# Table of maximum shift of a host atom, defect formation energy and outward shift of the neighbours for point defects in crystals that contain titanium

Calculations with PET-MAD-S 1.6 in UPET give the maximum shift of a host atom, defect formation energy and outward shift of the neighbours for each of the 14 point defects in crystals that contain titanium in the table.

| crystal | crystal structure | defect | max. shift of a host atom (Å) | defect formation energy (eV) | mean outward shift of neighbours (Å) |
|---|---|---|---|---|---|
| TiTaNbO6 | C2/m | Ta vacancy (site 2 of 2), cell of 35 atoms | 0.329 | 2.596 | 0.2 |
| TiC | R-3m | Ti vacancy, +3% biaxial strain in the (111) plane, cell of 31 atoms | 0.073 | 6.920 | 0.1 |
| Ti2C | Fd-3m | Ti vacancy, cell of 23 atoms | 0.077 | 4.906 | 0.1 |
| Ti3Ir | Pm-3n | Ir vacancy, cell of 31 atoms | 0.058 | 2.645 | 0.1 |
| TiNb2CN2 | I4mm | N vacancy (next to 2 Nb and 4 Ti), cell of 29 atoms | 0.132 | 2.464 | 0.0 |
| Ti5NbRu6 | I4/mmm | Ti vacancy (site 2 of 3), cell of 23 atoms | 0.141 | 3.449 | 0.0 |
| TiWN2 | P-3m1 | N vacancy, cell of 35 atoms | 0.030 | 2.841 | 0.0 |
| TiAl6Mo | C2/m | Mo-on-Al antisite (next to 8 Al, 2 Mo and 2 Ti), cell of 24 atoms | 0.147 | 1.403 | 0.0 |
| Ti5Ga4 | P6_3/mcm | Ti vacancy (14-fold site), cell of 35 atoms | 0.064 | 1.958 | 0.0 |
| ZrTiSi2 | P2_1/m | Si vacancy (next to 2 Si, 3 Ti and 4 Zr), cell of 31 atoms | 0.112 | 2.389 | 0.0 |
| TiNbW2Si4 | Pmm2 | W vacancy (next to 6 Si, 4 Ti and 2 W), cell of 31 atoms | 0.099 | 1.491 | 0.0 |
| Ti3TaSi4 | Pmmm | Ta vacancy, cell of 31 atoms | 0.154 | 1.261 | -0.1 |
| Ti3NbSi4 | Pmmm | Nb vacancy, cell of 31 atoms | 0.169 | 1.450 | -0.1 |
| HfTiNb2Si4 | R3m | Nb vacancy (site 1 of 2), cell of 31 atoms | 0.337 | 1.824 | -0.3 |

The outward shift of the neighbours mostly follows the defect formation energy: crystals with a higher defect formation energy generally show a larger outward shift of the neighbours. Not every pair follows the tendency. The Ti vacancy in Ti5NbRu6 has the higher defect formation energy (3.449 eV, compared with 2.596 eV for the Ta vacancy in TiTaNbO6), yet its outward shift of the neighbours is smaller (0.0 Å, compared with 0.2 Å). The defect formation energy ranges from 1.261 eV for the Ta vacancy in Ti3TaSi4 to 6.920 eV for the Ti vacancy in TiC. The 3 crystals that contain carbon have a mean defect formation energy of 4.763 eV. For the others, the mean is 2.119 eV. Defect energies here are for neutral defects, with atoms exchanged with the pure elements.